**Calculated defect formation energy and outward shift of the neighbours for point defects in crystals that contain scandium**

For 11 point defects in crystals that contain scandium, defect formation energy and outward shift of the neighbours were calculated with r2SCAN using VASP 6.6.1. The results are listed below.

| crystal | crystal structure | defect | defect formation energy (eV) | mean outward shift of neighbours (Å) |
|---|---|---|---|---|
| Sc5GaN6 | P-6m2 | Sc vacancy (site 3 of 3), cell of 35 atoms | 10.5 | 0.123 |
| Sc2AlIn3N6 | Pm | Sc vacancy (site 1 of 2), cell of 23 atoms | 8.9 | 0.152 |
| Sc2TaNbO8 | P2 | O vacancy (site 4 of 4), cell of 23 atoms | 7.1 | -0.015 |
| ScInN2 | Pmmn | In vacancy, cell of 31 atoms | 5.2 | 0.101 |
| ScAl2InO6 | R3 | In-on-Sc antisite, cell of 40 atoms | 5.0 | 0.037 |
| Sc2BC2 | I4/mmm | Sc vacancy, cell of 24 atoms | 4.9 | 0.146 |
| Sc2AlIn2N5 | C2/m | In vacancy, cell of 29 atoms | 4.8 | 0.103 |
| Y2Sc3InN6 | C2/m | In-on-Y antisite, cell of 24 atoms | 4.1 | -0.004 |
| Sc3InN4 | I4/mmm | N vacancy (next to 2 In and 4 Sc), cell of 31 atoms | 2.7 | 0.018 |
| ScIr2 | cubic Laves | Sc vacancy, cell of 23 atoms | 1.5 | -0.047 |
| Sc2AlInN4 | P2/m | Sc-on-In antisite, cell of 32 atoms | -4.7 | -0.041 |

At the top of the outward shift of the neighbours range is the Sc vacancy in Sc2AlIn3N6 with 0.152 Å. At the bottom is the Sc vacancy in ScIr2 with -0.047 Å. The table shows a tendency for defect formation energy to be higher where outward shift of the neighbours is larger. The In vacancy in Sc2AlIn2N5 and the O vacancy in Sc2TaNbO8 do not fit this pattern. Outward shift of the neighbours is larger for the In vacancy in Sc2AlIn2N5 (0.103 Å against -0.015 Å), while its defect formation energy is lower (4.8 eV against 7.1 eV). The Sc vacancy in Sc2BC2 and the In vacancy in ScInN2 also break the tendency. The Sc vacancy in Sc2BC2 has the larger outward shift of the neighbours of the two, 0.146 Å against 0.101 Å, but its defect formation energy of 4.9 eV is lower than the 5.2 eV of the In vacancy in ScInN2. Energies are for neutral defects, referenced to the pure elements as the source and sink of atoms.